The table below lists the Fermi velocity and lattice parameter a of 9 crystals with the fcc structure, calculated with vdW-DF in SIESTA 5.4.2.

| crystal | mean Fermi velocity (×10⁵ m/s) | a (Å) |
|---|---|---|
| Co | 3.61 | 3.5712 |
| Cu | 11.35 | 3.6855 |
| Pd | 2.29 | 4.0211 |
| Pt | 3.53 | 4.0368 |
| W | 4.63 | 4.0683 |
| Al | 14.46 | 4.0877 |
| Ti | 3.32 | 4.1479 |
| Ta | 5.57 | 4.2459 |
| Ca | 3.98 | 5.4938 |

The lattice parameter a ranges from 3.5712 Å for Co to 5.4938 Å for Ca. Comparing the lattice parameter a with the Fermi velocity, there is no clear relation between them for this set of crystals. With lattice parameters a of 4.0368 Å and 4.0877 Å, Pt and Al hardly differ in this respect. In Fermi velocity, though, they are clearly apart: 3.53 ×10⁵ m/s for Pt and 14.46 ×10⁵ m/s for Al.